This table lists the mean nearest-neighbour distance and bulk modulus of 16 crystals that contain ruthenium. We calculate all values with PET-MAD-S 1.6 in UPET.

```
crystal                mean nearest-neighbour distance (Å)  bulk modulus (GPa)
LaGaRu (P4/nmm)                                     2.7016               44.71
MgZrInRu (P4mm)                                     2.8244               82.56
Zr2RuSi (P6_3/mmc)                                  2.7131              127.75
ZrRuTe (half-Heusler)                               2.7268              141.55
Ru2PS2Br (P2_1)                                     2.2800              146.16
ZrRuSi2 (Pmc2_1)                                    2.5114              147.12
TiAgRu2 (P4/mmm)                                    2.6503              165.34
RuWSi4 (C2/m)                                       2.5412              181.36
RuWP2 (Pmn2_1)                                      2.4151              181.62
CuAgIrRu (P3m1)                                     2.6444              184.02
NbAlPtRu (P4mm)                                     2.6232              199.82
AlCuRu2 (Heusler)                                   2.5647              209.22
TiIr4RuW2 (Pmm2)                                    2.6773              258.09
RuWCN (Pmn2_1)                                      2.0569              272.96
HfRu2N3 (P-3m1)                                     2.1572              287.47
RuWN (P4/nmm)                                       2.2795              336.84
```

The mean nearest-neighbour distance and the bulk modulus tend to move in opposite directions: a larger mean nearest-neighbour distance usually comes with a lower bulk modulus. TiIr4RuW2 and Ru2PS2Br run against this tendency: TiIr4RuW2 has the larger mean nearest-neighbour distance (2.6773 Å against 2.2800 Å), yet its bulk modulus is higher (258.09 GPa against 146.16 GPa). MgZrInRu has the largest mean nearest-neighbour distance in the table, at 2.8244 Å, and RuWCN has the smallest, at 2.0569 Å.